## Calculated Poisson's ratio and minimum direct gap for crystals that contain oxygen

Below are Poisson's ratio and minimum direct gap of 13 crystals that contain oxygen. We calculated them with SIESTA 5.4.2 at the RPBE level.

```
crystal           structure  Poisson's ratio  minimum direct gap (eV)
SiO2                 P3_221             0.11                    6.002
SiO2                 P3_121             0.10                    6.002
ScAlO3                  R3c             0.26                    4.726
SiO2                 rutile             0.20                    4.670
Sc3AlO6                  R3             0.29                    4.385
LaSc3O6                  R3             0.29                    4.225
ZrO2               P4_2/mnm             0.29                    3.452
SrTiO3     cubic perovskite             0.22                    2.182
Na2TaNbO6            P4/mmm             0.26                    1.892
Cs2TaNbO6            P4/mmm             0.21                    1.341
ScGaCu2O4             P-3m1             0.34                    1.250
MgZnCd2O4                Pm             0.38                    0.736
GaInCu2O4             P-3m1             0.37                    0.709
```

- Crystals with a higher Poisson's ratio mostly have a smaller minimum direct gap.
- Sc3AlO6 breaks the pattern when set beside Cs2TaNbO6. Its Poisson's ratio is higher (0.29 against 0.21). Its minimum direct gap, however, is larger (4.385 eV against 1.341 eV).
- The comparison of LaSc3O6 with Na2TaNbO6 gives one more exception. Here LaSc3O6 has the higher Poisson's ratio of the two, at 0.29 compared with 0.26. But LaSc3O6 has a larger minimum direct gap, at 4.225 eV compared with 1.892 eV for Na2TaNbO6.